Values of mean nearest-neighbour distance and minimum direct gap for 16 crystals that contain oxygen are given below. They were calculated with GPAW 26.7.0 at the PBEsol level.

| crystal | mean nearest-neighbour distance (Å) | minimum direct gap (eV) |
|---|---|---|
| CO2 (P6_3/mmc) | 1.37 | 3.959 |
| SiO2 (P6_322) | 1.62 | 5.538 |
| LiO (P-62m) | 1.77 | 2.938 |
| WSnO4 (P2_13) | 1.84 | 3.593 |
| Ta2ZnO6 (C2) | 1.88 | 3.997 |
| Hf2TiGeO8 (P2) | 1.93 | 3.076 |
| Y2MgGeO6 (P4/mmm) | 1.99 | 2.911 |
| BaHfAl2O6 (R32) | 2.00 | 3.191 |
| ScTaO4 (P2_1) | 2.01 | 3.146 |
| TiCd2SnO6 (R3) | 2.02 | 2.305 |
| BaSrHf2O6 (Imm2) | 2.19 | 3.909 |
| BaSrZr2O6 (I-42m) | 2.21 | 3.530 |
| Bi2SeO2 (I4/mmm) | 2.50 | 1.448 |
| BaSr2O3 (P-3m1) | 2.61 | 2.620 |
| K2O (antifluorite) | 2.74 | 2.425 |
| Sr4Bi2O (I4/mmm) | 2.86 | 0.991 |

Of all crystals listed, SiO2 has the largest minimum direct gap (5.538 eV) and Sr4Bi2O the smallest (0.991 eV). In most cases, the crystal with the larger mean nearest-neighbour distance has the smaller minimum direct gap. An exception: BaSrHf2O6 has a larger mean nearest-neighbour distance than LiO (2.19 Å against 1.77 Å), yet its minimum direct gap of 3.909 eV is larger than the 2.938 eV of LiO.